# Computed density of states near the Fermi level, work function and mean nearest-neighbour distance for a set of films that contain ruthenium

The table contains 10 films that contain ruthenium. For each crystal it shows the density of states near the Fermi level, work function and mean nearest-neighbour distance, calculated with LDA in SIESTA.

| crystal | crystal structure | film | DOS within 0.2 eV of the Fermi level (states/eV per atom) | work function (eV) | mean nearest-neighbour distance (Å) |
|---|---|---|---|---|---|
| RuO2(100) | – | 9 Å, O at the surface | 0.58 | 5.86 | 1.905 |
| IrRuO4(100) | P-42_1m | 6.7 Å | 0.78 | 5.82 | 1.915 |
| Ru2SO3(100) | – | 9 Å, S at the surface | 0.75 | 5.60 | 1.963 |
| Ru2SeO3(100) | – | 9 Å, Se at the surface | 0.65 | 5.32 | 1.995 |
| Ni3Cu2Ru(11-20) | – | 7 Å, Ru at the surface | 1.45 | 4.52 | 2.409 |
| Ti2NiRu(110) | – | 9 Å, Ni at the surface | 0.70 | 3.79 | 2.494 |
| TiRu(110) | – | 9 Å, Ru at the surface | 0.72 | 4.48 | 2.560 |
| RhRu2(10-11) | CdI2 type | 11.0 Å | 1.23 | 4.73 | 2.570 |
| Ti2IrRu(110) | – | 9 Å, Ir at the surface | 0.54 | 4.45 | 2.572 |
| Li2RuSb2(010) | Cmcm | 14.0 Å | 0.41 | 3.91 | 2.710 |

The table shows a tendency for the mean nearest-neighbour distance to decrease as the work function increases. Some crystals do not fit this tendency. The tendency does not hold for RhRu2(10-11) and Ti2NiRu(110). For RhRu2(10-11), the work function is 4.73 eV and the mean nearest-neighbour distance is 2.570 Å. For Ti2NiRu(110), they are 3.79 eV and 2.494 Å. So RhRu2(10-11) has the larger work function but the larger mean nearest-neighbour distance. Of all crystals in the table, Li2RuSb2(010) has the largest mean nearest-neighbour distance and RuO2(100) the smallest.